# Calculated maximum atomic spin moment and maximum gap near the Fermi level for point defects in crystals that contain oxygen

All values of maximum atomic spin moment and maximum gap near the Fermi level in this table come from r2SCAN calculations performed with GPAW on 18 point defects in crystals that contain oxygen.

```
crystal,crystal structure,defect,max. spin moment of an atom (μB),max. gap near the Fermi level (eV)
Hf2SiGeO8,I-4,"Ta-doped, cell of 24 atoms",0.760,3.4
ZrO2,P4_2/nmc,"W-doped, cell of 24 atoms",1.440,2.7
ZnN2O6,Pa-3,"Si-doped, cell of 36 atoms",0.116,3.4
CaH2CClO3,C2/m,"Sc-doped, cell of 32 atoms",0.101,3.2
TaVO5,Pnma,"H interstitial, cell of 29 atoms",0.258,2.3
MnCO3,R-3c,"Mn vacancy, cell of 39 atoms",4.471,2.0
SrAu2O4,I4_1/a,"Au vacancy, cell of 27 atoms",0.407,1.0
MgSiP2O8,Amm2,"P vacancy (site 2 of 2), cell of 23 atoms",0.515,3.2
TaNb3Al4O16,Immm,"Ge-doped, cell of 24 atoms",0.381,1.2
Zr3TiO8,I-42m,"Bi-doped, cell of 24 atoms",0.176,2.3
YAlO3,R32,"Hf-doped, cell of 40 atoms",0.394,3.9
Al4Bi2O9,Pbam,"Bi vacancy, cell of 29 atoms",0.397,3.4
VMnCuO4,Cmcm,"Hf-doped, cell of 28 atoms",4.330,0.8
ZnCu2O4,I4_1/a,"Zn-on-Cu antisite, cell of 28 atoms",0.131,0.3
Al2O3,R3m,"Al vacancy (5-fold site), cell of 34 atoms",0.380,4.3
GeO2,P4_2/mnm,"Ge vacancy, cell of 23 atoms",0.372,1.8
CaSeO4,I4_1/a,"Ca vacancy, cell of 23 atoms",0.227,4.0
BaSnO3,cubic perovskite,25% Au,0.473,0.7
```

The smallest maximum gap near the Fermi level is found for the Zn-on-Cu antisite in ZnCu2O4 (0.3 eV), the largest maximum gap near the Fermi level for the Al vacancy in Al2O3 (4.3 eV). For these entries, knowing the maximum atomic spin moment does not allow the maximum gap near the Fermi level to be judged in any clear way. The crystals Ge-doped TaNb3Al4O16 and the Al vacancy in Al2O3 have almost the same maximum atomic spin moment, 0.381 μB and 0.380 μB, but clearly different values of maximum gap near the Fermi level, 1.2 eV and 4.3 eV.